Computed distance to the site's neighbours and change in volume per atom for point defects in crystals that contain silver

Using VASP at the r2SCAN level, I obtained the distance to the site's neighbours and change in volume per atom of 9 point defects in crystals that contain silver, as listed below.

```
crystal,crystal structure,defect,mean distance to neighbours (Å),change in volume (%)
Mg2Cd3Ag3,P-6m2,"Au-doped, cell of 24 atoms",2.95,-1.10
AgO,P4_2/mmc,6.25% N,2.08,-0.54
Ag,fcc,3.7% Pd,2.89,-0.42
AlCd2AgTe4,Pmm2,"Bi-doped, cell of 32 atoms",2.78,0.06
MgAg,CsCl type,"Cd-doped, cell of 32 atoms",2.89,0.25
Mg4CdAg5,P4/mmm,6.25% In,2.90,0.37
SrAgAs,P6_3/mmc,25% Cd,2.65,2.53
AlAgO2,P6_3/mmc,6.25% S,2.25,4.19
AlAg4,R-3m,25% In,3.02,8.97
```

Sorting the crystals by change in volume per atom does not bring their distance to the site's neighbours into any recognisable order.